VASP calculations at the BEEF-vdW level provide the formation energy and mean nearest-neighbour distance listed here for 19 crystals that contain platinum.

```
crystal            formation energy (eV/atom)  mean nearest-neighbour distance (Å)
HfPtSi (Pnma)                          -1.057                               2.5685
TaPt (P4/mmm)                          -0.587                               2.8325
CoPtSi2 (Pmc2_1)                       -0.568                               2.3124
VPt2 (Immm)                            -0.508                               2.7104
Ta3Pt (Pm-3n)                          -0.369                               2.6766
NiPtGe (P4/nmm)                        -0.363                               2.4300
Ta2PtW (Ama2)                          -0.235                               2.6365
Fe2NiPt5 (I4/mmm)                      -0.187                               2.7369
Fe2CoPt5 (I4/mmm)                      -0.179                               2.7424
Fe2PdPt5 (I4/mmm)                      -0.179                               2.7776
Nb2PtW (Amm2)                          -0.166                               2.7706
NbPt2Mo5 (P-4m2)                       -0.136                               2.5930
FeCoPtMo (P4/nmm)                      -0.098                               2.6402
CoPtMo2 (I4/mmm)                       -0.098                               2.6732
PtWMo2 (Amm2)                          -0.038                               2.8037
CuPtMo2 (Pmm2)                         -0.030                               2.6920
PtRhMo6 (Pm-3)                         -0.030                               2.5624
PtW3 (Pm-3n)                            0.054                               2.5973
AgPtMo2 (Pmm2)                          0.159                               2.7471
```

Mean nearest-neighbour distance shows no clear dependence on formation energy here. Averaged over the 7 crystals that contain molybdenum, the formation energy is -0.039 eV/atom. For the rest it is -0.362 eV/atom. Of all entries, AgPtMo2 has the highest formation energy, at 0.159 eV/atom, and HfPtSi the lowest, at -1.057 eV/atom.